**Electron affinity, ionisation energy and band gap: results for films that contain tellurium**

Below are 6 films that contain tellurium with their electron affinity, ionisation energy and band gap. We computed them with PW91, using PySCF. The structures were relaxed beforehand with r2SCAN.

```
crystal           crystal structure                     film  electron affinity (eV)  ionisation energy (eV)  band gap (eV)
SrSnTe2(001)                      –  13 Å, Sn at the surface                   3.847                     4.5           0.64
Cd2HgTeS2(11-20)               P3m1                    8.6 Å                   4.375                     5.6           1.21
Pb4TeSeS2(100)                 C2/m                   14.1 Å                   4.087                     5.3           1.23
BaSrTe2(001)                      –  13 Å, Ba at the surface                   2.117                     3.7           1.54
SrCaTe2(001)                      –  13 Å, Ca at the surface                   2.388                     4.4           2.06
SrTe(001)                         –  13 Å, Sr at the surface                   2.086                     4.1           2.06
```

Where the band gap is larger, the electron affinity is usually smaller. Not all crystals follow this. Cd2HgTeS2(11-20) has a larger band gap than SrSnTe2(001), 1.21 eV against 0.64 eV. Its electron affinity, 4.375 eV, is still larger than the 3.847 eV of SrSnTe2(001).